**Sheets that contain sulfur: mean nearest-neighbour distance and layer spacing**

We calculated the mean nearest-neighbour distance and layer spacing of 8 sheets that contain sulfur with LDA, using GPAW 26.7.0. The results are listed below.

```
crystal,form,mean nearest-neighbour distance (Å),layer spacing (Å)
HfTeS,"turned 180°, Te over Te",2.615,6.27
SnSeS,4 layers,2.612,5.75
HfSeS,"turned 180°, Se over S",2.551,6.45
WTeS,2 layers,2.495,6.57
GeSeS,"turned 180°, S over Ge",2.451,5.69
NbS2,"parallel, S over Nb",2.443,5.87
TaS2,"turned 180°, S over Ta",2.443,5.98
MoSeS,2 layers,2.420,6.20
```

No clear trend links the mean nearest-neighbour distance to the layer spacing across these crystals. The mean nearest-neighbour distance ranges from 2.420 Å for MoSeS to 2.615 Å for HfTeS.